Formation energy, density and mean nearest-neighbour distance of crystals of space group R3

For 8 crystals of space group R3, formation energy, density and mean nearest-neighbour distance were calculated with PET-MAD-S 1.6 in UPET 0.3.1 and are tabulated below. The mean atomic mass requires no calculation beyond the formula.

| crystal | mean atomic mass (u) | formation energy (eV/atom) | density (g/cm³) | mean nearest-neighbour distance (Å) |
|---|---|---|---|---|
| K6NbSbSe8 | 68 | −1.1935 | 3.4 | 2.7714 |
| Pd4Sb4Te3Se | 115 | −0.3796 | 8.1 | 2.6993 |
| K6NbPSe8 | 62 | −1.1865 | 3.2 | 2.6785 |
| Mg3Zn3Se2S4 | 46 | −1.2851 | 3.5 | 2.3878 |
| Li2TaNbS6 | 48 | −1.1459 | 4.2 | 2.3487 |
| Ga2InN3 | 49 | −0.4396 | 6.5 | 1.9767 |
| Si3Pb3N8 | 58 | 0.1390 | 7.5 | 1.8283 |
| SnC7 | 25 | 1.4713 | 5.3 | 1.6549 |

Pd4Sb4Te3Se has the highest density (8.1 g/cm³), K6NbPSe8 the lowest (3.2 g/cm³). Density and formation energy tend to increase together across the table. Pd4Sb4Te3Se and SnC7 run against this trend. The density of Pd4Sb4Te3Se is higher (8.1 g/cm³ against 5.3 g/cm³), but its formation energy is lower (−0.3796 eV/atom against 1.4713 eV/atom).